This table gathers the volume per atom, formation energy and longitudinal speed of sound of 10 crystals that contain sulfur, all computed at the SevenNet-l3i5 level with SevenNet. These calculations do not reveal whether each crystal can be made in practice. Some of the structures considered here are purely hypothetical.

```
crystal,structure,volume per atom (Å³),formation energy (eV/atom),longitudinal speed of sound (km/s)
BaCaW2S6,P4/mmm,22.1,-0.81,4.80
Zn4SiS6,Cc,20.3,-0.71,4.75
GdNbS4,C2/c,22.4,-1.31,4.64
Ge2SeS,R-3m,21.6,-0.19,4.43
GaInS2,P4/mmm,20.8,-0.41,4.21
Zn2Cd2SeS3,Cm,24.1,-0.69,4.19
AlGa2InS6,Cm,22.4,-0.68,3.66
In2Ag2S3O,Pm,20.9,-0.52,3.21
Sn2Se3S,R-3m,27.5,-0.34,3.07
Hg5Te4S,R3m,34.9,-0.14,2.62
```

A higher formation energy usually goes along with a lower longitudinal speed of sound, although the pattern is not strict. The tendency does not hold everywhere. For Ge2SeS, the formation energy is -0.19 eV/atom, above the -0.68 eV/atom of AlGa2InS6, but the longitudinal speed of sound of Ge2SeS, 4.43 km/s, is higher than that of AlGa2InS6, 3.66 km/s. The spread in formation energy is bounded by GdNbS4, at -1.31 eV/atom, and Hg5Te4S, at -0.14 eV/atom.